We calculated the surface energy and mean nearest-neighbour distance of 15 films with (001) faces that contain nitrogen. The method was PET-OMAD-S, and the program was UPET 0.3.1.

```
crystal,crystal structure,film,surface energy (J/m²),mean nearest-neighbour distance (Å)
TiNbN2(001),I4_1/amd,6.5 Å,1.1,2.084
Hf2NbN3(001),Cmcm,4.5 Å,1.2,2.159
HfN(001),rock salt,13.6 Å,1.4,2.208
SiGeN2O(001),P2_1,4.8 Å,1.5,1.704
AlN(001),rock salt,8.1 Å,1.5,2.010
SrN2(001),I4/mmm,12.6 Å,0.6,1.646
ZrN(001),rock salt,6.8 Å,1.4,2.228
Sc2InN3(001),Immm,4.8 Å,3.0,2.219
Ta3N5(001),Cmcm,5.2 Å,2.1,1.927
ScN(001),rock salt,8.9 Å,1.4,2.172
ZrTi4N5(001),I4/m,8.7 Å,1.3,2.052
Ca2PN3(001),Cmce,11.2 Å,1.2,1.875
Sc2AlN3(001),I4/mmm,13.0 Å,1.1,2.063
TiTa2N3(001),I4/mmm,6.5 Å,1.0,2.088
TiN(001),rock salt,18.9 Å,1.4,2.075
```

The surface energy of Sc2InN3(001) is the highest in this set, at 3.0 J/m². At the other end, SrN2(001) has a surface energy of 0.6 J/m². Within this set, the mean nearest-neighbour distance does not follow the surface energy in any evident way. Averaged over the 3 crystals that contain scandium, the surface energy is 1.8 J/m². Averaged over the rest, it is 1.3 J/m².